**Calculated density and static permittivity for crystals that contain oxygen**

Listed here are 8 crystals that contain oxygen with their density and static permittivity. These are calculated values, obtained with LDA+U in the unnamed code, not measurements.

```
crystal    structure  density (g/cm³)  static relative permittivity
La2MgTiO6        R-3              6.4                         42.85
La2MgGeO6        R-3              6.9                         25.45
La2MgSiO6        R-3              6.7                         23.74
Sr4TiSnO8       C2/m              5.6                         23.21
Sr2SnO4         Cmce              5.9                         20.70
LiYO2       P6_3/mmc              3.7                         19.31
YAgO2       P6_3/mmc              6.1                         10.41
YCuO2       P6_3/mmc              5.2                          9.61
```

Of the crystals listed, La2MgTiO6 has the highest static permittivity, at 42.85, and YCuO2 has the lowest static permittivity, at 9.61. The density and the static permittivity tend to go together here. Where the density is higher, the static permittivity is mostly higher as well. YAgO2 and Sr4TiSnO8 show an exception. The density is higher for YAgO2 (6.1 g/cm³, against 5.6 g/cm³ for Sr4TiSnO8), yet the static permittivity of YAgO2 is lower: 10.41 against 23.21.